**Results for crystals that contain bismuth: band gap, effective hole mass, density and mean nearest-neighbour distance**

Each of the 12 crystals that contain bismuth in the table was calculated with PBE in VASP, and the rows give the resulting band gap, effective hole mass, density and mean nearest-neighbour distance.

| crystal | structure | band gap (eV) | hole mass (mₑ) | density (g/cm³) | mean nearest-neighbour distance (Å) |
|---|---|---|---|---|---|
| Al5BiSb4 | R3m | 0.703 | 0.1 | 4.48 | 2.7053 |
| AlGaBi2O6 | R3 | 2.999 | 1.8 | 8.43 | 2.0077 |
| AgBiO2 | C2/c | 1.157 | 0.6 | 8.83 | 2.2457 |
| LaFe2BiO6 | R3 | 0.843 | 2.9 | 7.34 | 2.0474 |
| BiHS | P4/nmm | 0.433 | 0.5 | 7.81 | 2.5951 |
| Cu2BiSbS4 | P2_1/m | 0.536 | 1.3 | 5.55 | 2.3709 |
| Sr2TaBiO6 | Pmm2 | 1.892 | 1.2 | 6.29 | 2.1051 |
| LiBiO2 | P6_3/mmc | 0.659 | 1.6 | 5.95 | 1.9491 |
| YSc2BiO6 | P-3m1 | 1.464 | 1.7 | 5.59 | 2.1317 |
| NaBiO2 | I4_1/amd | 1.071 | 0.3 | 7.16 | 2.4241 |
| LiHf2BiO6 | C2/m | 3.246 | 2.1 | 7.20 | 2.0321 |
| Ba2BiSbO6 | Fm-3m | 1.627 | 0.7 | 7.14 | 2.2604 |

- Crystals with a larger mean nearest-neighbour distance tend to have a smaller effective hole mass.
- The tendency does not hold for LaFe2BiO6 compared with LiBiO2. With 2.0474 Å its mean nearest-neighbour distance is larger than the 1.9491 Å of LiBiO2, while its effective hole mass of 2.9 mₑ is larger than 1.6 mₑ.
- A further exception is Cu2BiSbS4: its mean nearest-neighbour distance of 2.3709 Å is larger than that of AgBiO2 (2.2457 Å), yet its effective hole mass of 1.3 mₑ is larger than that of AgBiO2, which is 0.6 mₑ.
- In the effective hole mass column, the top value is found for LaFe2BiO6 and the bottom value for Al5BiSb4, 2.9 mₑ and 0.1 mₑ respectively.

It is usual for PBE to give slightly larger volumes than measurement, so the calculated densities are slightly low. Calculations of this kind do not show whether all of these crystals can be made, and some of them exist only on paper.